Electron affinity, band gap, surface energy and mean nearest-neighbour distance for films with (010) faces

Calculated values of electron affinity, band gap, surface energy and mean nearest-neighbour distance are reported here for 10 films with (010) faces. They were obtained with VASP 6.6.1 at the PBE level.

| crystal | crystal structure | film | electron affinity (eV) | band gap (eV) | surface energy (J/m²) | mean nearest-neighbour distance (Å) |
|---|---|---|---|---|---|---|
| HfTiS4(010) | Pc | 6.2 Å | 5.33 | 1.28 | 0.2 | 2.3574 |
| ZnHg2Te3(010) | Imm2 | 20.6 Å | 4.68 | 0.30 | 0.1 | 2.7391 |
| AlIn2As2P(010) | Cm | 6.3 Å | 4.58 | 0.61 | 0.6 | 2.4812 |
| In3AsPN(010) | Cm | 6.1 Å | 4.35 | 0.70 | 0.6 | 2.3064 |
| BiSbTe2Se(010) | Cm | 8.5 Å | 4.08 | 0.97 | 0.2 | 2.7687 |
| ZnCdHgS3(010) | Cm | 4.1 Å | 4.00 | 1.90 | 0.2 | 2.3506 |
| GaAl3N4(010) | Cm | 4.7 Å | 3.65 | 1.75 | 2.2 | 1.8411 |
| Al2CO(010) | Ima2 | 7.8 Å | 3.61 | 0.57 | 1.3 | 1.8733 |
| AlBN2(010) | Cm | 4.1 Å | 3.57 | 1.27 | 1.9 | 1.5706 |
| Na2LaLuS4(010) | C2/m | 10.1 Å | 2.58 | 2.13 | 0.7 | 2.7127 |

On the whole, the electron affinity tends to be smaller where the surface energy is higher. The trend does not hold for GaAl3N4(010) and Na2LaLuS4(010). The surface energy is higher for GaAl3N4(010) (2.2 J/m²) than for Na2LaLuS4(010) (0.7 J/m²), but the electron affinity of GaAl3N4(010), 3.65 eV, is larger than the 2.58 eV of Na2LaLuS4(010). AlIn2As2P(010) and ZnCdHgS3(010) also run counter to the trend: although the surface energy of AlIn2As2P(010) is higher (0.6 J/m² compared with 0.2 J/m²), its electron affinity, at 4.58 eV, is larger than that of ZnCdHgS3(010), at 4.00 eV.